Listed below are 9 films with (001) faces together with their electron affinity, band gap, ionisation energy and surface energy. These values were obtained from r2SCAN calculations in the unnamed code.

```
crystal      crystal structure    film  electron affinity (eV)  band gap (eV)  ionisation energy (eV)  surface energy (J/m²)
NaIO4(001)              I4_1/a   5.7 Å                   5.505          3.138                     8.6                    0.2
ScN(001)             rock salt   8.9 Å                   3.196          0.451                     3.6                    1.4
TiO2(001)               rutile  14.6 Å                   3.672          2.602                     6.3                    1.4
Li2O(001)                 Pnma   5.8 Å                   0.906          2.807                     3.7                    0.6
LiNbO3(001)               C2/c   4.9 Å                   3.134          3.430                     6.6                    1.7
ZnSb(001)                 Pbca   8.1 Å                   4.028          0.779                     4.8                    0.3
Mg4VO5(001)               I4/m   6.4 Å                   1.528          0.377                     1.9                    1.1
BaO2(001)               I4/mmm  10.3 Å                   1.751          2.838                     4.6                    0.3
MgTe(001)            rock salt  14.9 Å                   4.163          1.021                     5.2                    0.3
```

As a rule, though not without exceptions, the crystals with the higher ionisation energy are also those with the larger band gap. One exception is TiO2(001), compared with BaO2(001). Although the ionisation energy of TiO2(001) is higher (6.3 eV against 4.6 eV), its band gap (2.602 eV) is smaller than that of BaO2(001) (2.838 eV). A further exception concerns ZnSb(001) and Li2O(001): ZnSb(001) has the higher ionisation energy (4.8 eV against 3.7 eV), yet its band gap (0.779 eV) is smaller than that of Li2O(001) (2.807 eV). The largest band gap in the table belongs to LiNbO3(001) (3.430 eV). The smallest belongs to Mg4VO5(001) (0.377 eV).